Below are the surface energy and mean nearest-neighbour distance of 7 films with (11-20) faces that contain antimony, all computed with r2SCAN using the unnamed code.

```
crystal             crystal structure    film  surface energy (J/m²)  mean nearest-neighbour distance (Å)
AlGa2In2Sb5(11-20)                R3m   4.5 Å                   0.41                                 2.66
Sb3Te2(11-20)                    R-3m  10.5 Å                   0.44                                 2.88
Sb(11-20)                        R-3m  10.9 Å                   0.44                                 2.82
GaInSb2(11-20)                    R3m   6.7 Å                   0.49                                 2.70
InBSbN(11-20)                     R3m   7.2 Å                   0.55                                 1.83
Ga4SbAsP2(11-20)                  R3m   6.1 Å                   0.71                                 2.39
Al2Ga3SbP4(11-20)                 R3m   7.9 Å                   0.75                                 2.36
```

Crystals with a larger mean nearest-neighbour distance mostly have a lower surface energy. Sb3Te2(11-20) goes against this: its mean nearest-neighbour distance is larger than that of AlGa2In2Sb5(11-20) (2.88 Å against 2.66 Å), yet its surface energy is higher (0.44 J/m² against 0.41 J/m²). Sb3Te2(11-20) has the largest mean nearest-neighbour distance in the table, 2.88 Å, and InBSbN(11-20) the smallest mean nearest-neighbour distance, 1.83 Å.